Point defects in crystals that contain lithium: substitution energy and distance to the site's neighbours

All values in this table were calculated with PBE, using GPAW. It covers the substitution energy and distance to the site's neighbours of 9 point defects in crystals that contain lithium.

```
crystal,crystal structure,defect,substitution energy (eV),mean distance to neighbours (Å)
LiC,Immm,"B-doped, −1.5% biaxial strain in the (100) plane, cell of 32 atoms",2.60,1.3695
LiFeP,P4/nmm,"As-doped, cell of 24 atoms",0.69,2.3389
LiBC,P6_3/mmc,"Mg-doped, cell of 54 atoms",1.22,2.3799
Li2TaNbS6,Pmc2_1,"Hf-doped, cell of 40 atoms",-0.49,2.5419
KLiTe,P4/nmm,"As-doped, −1% biaxial strain in the (001) plane, cell of 24 atoms",2.42,2.7281
LiAg2,P-3m1,"Ga-doped, cell of 27 atoms",-0.15,2.8374
Li2Mg3As2S,P4/mmm,"Sb-doped, cell of 32 atoms",0.55,2.9143
Li,hcp,"Ga-doped, cell of 36 atoms",-0.84,2.9269
Na3Li3Bi2,P-6m2,"Sb-doped, cell of 24 atoms",-0.30,3.1849
```

The upper end of the distance to the site's neighbours range was 3.1849 Å, for Sb-doped Na3Li3Bi2. The lower end was 1.3695 Å, for B-doped LiC. In most cases, the crystals with the higher substitution energy showed the smaller distance to the site's neighbours.

Sb-doped Li2Mg3As2S and Hf-doped Li2TaNbS6 went against this trend. Sb-doped Li2Mg3As2S had the higher substitution energy of the two (0.55 eV against -0.49 eV), yet its distance to the site's neighbours was larger: 2.9143 Å against 2.5419 Å. Another departure from the tendency was recorded for As-doped KLiTe against As-doped LiFeP. Although As-doped KLiTe had the higher substitution energy of the two (2.42 eV versus 0.69 eV), its distance to the site's neighbours was larger than that of As-doped LiFeP (2.7281 Å versus 2.3389 Å).

Only neutral defects were considered. The energies given assumed that atoms were exchanged with the pure elements.